This table collects calculated ionisation energy, band gap and electron affinity for 9 films that contain aluminium, obtained with PBEsol+D3(BJ) in SIESTA 5.4.2. The crystal structures had been relaxed beforehand with a different method, PBE.

```json
[
  {"crystal": "AlInHgO4(11-20)", "crystal structure": "R3m", "film": "5.0 Å", "ionisation energy (eV)": 6.6, "band gap (eV)": 1.64, "electron affinity (eV)": 4.972},
  {"crystal": "AlInCdO4(11-20)", "crystal structure": "R3m", "film": "8.4 Å", "ionisation energy (eV)": 5.8, "band gap (eV)": 1.06, "electron affinity (eV)": 4.729},
  {"crystal": "AlInAs2(11-20)", "crystal structure": "R3m", "film": "6.3 Å", "ionisation energy (eV)": 5.1, "band gap (eV)": 0.48, "electron affinity (eV)": 4.645},
  {"crystal": "Al3GaAs3P(010)", "crystal structure": "Cm", "film": "10.0 Å", "ionisation energy (eV)": 5.3, "band gap (eV)": 0.80, "electron affinity (eV)": 4.451},
  {"crystal": "AlAs(110)", "crystal structure": "zinc blende", "film": "16.2 Å", "ionisation energy (eV)": 5.3, "band gap (eV)": 0.98, "electron affinity (eV)": 4.276},
  {"crystal": "Al3Ga2Sb4As(11-20)", "crystal structure": "R3m", "film": "8.7 Å", "ionisation energy (eV)": 4.7, "band gap (eV)": 0.79, "electron affinity (eV)": 3.936},
  {"crystal": "AlN(10-10)", "crystal structure": "wurtzite", "film": "10.8 Å", "ionisation energy (eV)": 5.7, "band gap (eV)": 2.68, "electron affinity (eV)": 3.014},
  {"crystal": "LiAlO2(11-20)", "crystal structure": "R-3m", "film": "4.2 Å", "ionisation energy (eV)": 5.3, "band gap (eV)": 2.48, "electron affinity (eV)": 2.845},
  {"crystal": "Al2O3(0001)", "crystal structure": "R-3c", "film": "4.4 Å", "ionisation energy (eV)": 5.7, "band gap (eV)": 3.51, "electron affinity (eV)": 2.227}
]
```

Crystals with a higher ionisation energy tend to have a larger band gap. Compared with Al2O3(0001), AlInHgO4(11-20) goes against the tendency. Its ionisation energy is higher (6.6 eV against 5.7 eV), but its band gap is smaller (1.64 eV against 3.51 eV). For the 4 crystals that contain arsenic, the mean band gap is 0.76 eV, against 2.27 eV for the rest.